For 10 crystals that contain copper we collect here the maximum atomic spin moment, density of states near the Fermi level and degree of spin polarisation near the Fermi level, obtained from calculations with WC in GPAW. These calculations start from structures previously relaxed with PBEsol. The mean atomic mass column needs no calculation, since it is fixed by the formula of each crystal. A word of caution is in order. Such calculations do not establish that all of these crystals can be made, and some exist only on paper.

```
crystal            max. spin moment of an atom (μB)  DOS within 0.2 eV of the Fermi level (states/eV per atom)  degree of spin polarisation (%)  mean atomic mass (u)
AlCo2Cu (P4/mmm)                                0.6                                                       1.22                            72.78                  52.1
AlCoCu (Fmmm)                                   1.2                                                       0.56                            51.61                  49.8
Co3Cu5 (Im-3m)                                  1.3                                                       1.02                            67.97                  61.8
CoCuAg2 (Pmm2)                                  1.6                                                       0.94                            67.34                  84.6
CoNiCu (Imm2)                                   1.6                                                       1.17                            72.75                  60.4
Co2CuAg3 (P2/m)                                 1.7                                                       0.90                            66.40                  84.2
CoCu2SnS4 (I-42m)                               1.7                                                       0.47                            46.56                  54.1
MnAl2Cu (P4/mmm)                                2.0                                                       0.45                            18.51                  43.1
FeCu2SnS4 (I-42m)                               2.8                                                       0.39                            47.85                  53.7
MnCu2SnS4 (I-42m)                               3.9                                                       0.16                            26.85                  53.6
```

The maximum atomic spin moment spans a range from 0.6 μB for AlCo2Cu to 3.9 μB for MnCu2SnS4. On the whole, the maximum atomic spin moment is smaller in crystals whose density of states near the Fermi level is higher, although not in every case. Compare CoNiCu with AlCoCu. Although CoNiCu has the higher density of states near the Fermi level (1.17 states/eV per atom versus 0.56 states/eV per atom), its maximum atomic spin moment of 1.6 μB is larger than that of AlCoCu, which is 1.2 μB. For the 7 crystals that contain cobalt, the maximum atomic spin moment averages 1.4 μB. The other crystals in the table average 2.9 μB.